The table lists the density of states near the Fermi level and maximum atomic spin moment of 12 films that contain iron, calculated with PBE in FLEUR. All structures had been relaxed with PBEsol before these calculations.

| crystal | crystal structure | film | DOS within 0.2 eV of the Fermi level (states/eV per atom) | max. spin moment of an atom (μB) |
|---|---|---|---|---|
| FeCo2(0001) | P-3m1 | 12.1 Å | 1.27 | 2.4 |
| Fe3CoRu(100) | – | 11 Å, Ru at the surface | 1.19 | 2.5 |
| AlFe3(111) | Cu3Au type | 6.2 Å | 1.17 | 2.2 |
| Fe3Ni(111) | Cu3Au type | 4.0 Å | 1.16 | 2.7 |
| Fe2Pd7(311) | – | 10 Å, Fe at the surface | 1.08 | 3.2 |
| Fe3Ge(111) | Cu3Au type | 4.2 Å | 1.06 | 2.3 |
| FeCo2Pt(110) | Pmmm | 8.4 Å | 0.95 | 2.9 |
| FePt(110) | P4/mmm | 3.8 Å | 0.94 | 3.1 |
| Fe3Si(110) | Fm-3m | 7.8 Å | 0.89 | 2.6 |
| FePd(110) | P4/mmm | 9.4 Å | 0.87 | 3.1 |
| FePd3(111) | Cu3Au type | 8.8 Å | 0.82 | 3.3 |
| In2Fe3Rh5(110) | – | 10 Å, In at the surface | 0.70 | 3.2 |

The density of states near the Fermi level and the maximum atomic spin moment broadly move in opposite directions across the table. Compare Fe2Pd7(311) and Fe3Si(110). The density of states near the Fermi level is higher for Fe2Pd7(311) (1.08 states/eV per atom) than for Fe3Si(110) (0.89 states/eV per atom), while the maximum atomic spin moment is larger for Fe2Pd7(311) (3.2 μB) than for Fe3Si(110) (2.6 μB). Likewise, the density of states near the Fermi level of FeCo2(0001) is higher than that of AlFe3(111) (1.27 states/eV per atom against 1.17 states/eV per atom), but its maximum atomic spin moment, at 2.4 μB, is larger than that of AlFe3(111) (2.2 μB). The density of states near the Fermi level hardly separates AlFe3(111) (1.17 states/eV per atom) from Fe3Ni(111) (1.16 states/eV per atom). Their maximum atomic spin moments, 2.2 μB and 2.7 μB, differ distinctly.